**Films that contain oxygen and their calculated mean nearest-neighbour distance and surface energy**

For 12 films that contain oxygen, I computed the mean nearest-neighbour distance and surface energy with SevenNet 0.13.0 at the SevenNet-l3i5+D3(BJ) level, and the results are collected in the following table.

```
crystal         crystal structure    film  mean nearest-neighbour distance (Å)  surface energy (J/m²)
LaClO(100)                 P4/nmm   8.3 Å                               2.5460                    0.8
La2SO2(10-11)               P-3m1   9.3 Å                               2.4804                    0.8
RbAuO2(100)                  Cmcm  11.8 Å                               2.2208                    0.3
MgO(001)                rock salt  10.4 Å                               2.1000                    1.4
ScInO3(0001)                  R-3  14.5 Å                               2.0760                    1.3
MgPbO2(100)                P4/nmm   4.8 Å                               2.0590                    1.2
MgZn2O3(010)                 Imm2  19.6 Å                               1.9594                    1.2
CdAs2O6(11-20)              P-31m   9.8 Å                               1.8556                    1.2
Cu2O(111)                   Pn-3m   7.4 Å                               1.8383                    1.2
TiO2(001)                P4_2/mnm   8.9 Å                               1.8143                    1.5
Al2O3(0001)                  R-3c  10.8 Å                               1.8078                    2.0
SiGeO4(001)                P2_1/c   7.0 Å                               1.7077                    1.9
```

The mean nearest-neighbour distance ranges from 1.7077 Å for SiGeO4(001) to 2.5460 Å for LaClO(100). Crystals with a higher surface energy mostly have a smaller mean nearest-neighbour distance. Compared with CdAs2O6(11-20), MgO(001) has a higher surface energy, 1.4 J/m² against 1.2 J/m². Its mean nearest-neighbour distance, however, is larger: 2.1000 Å for MgO(001) and 1.8556 Å for CdAs2O6(11-20).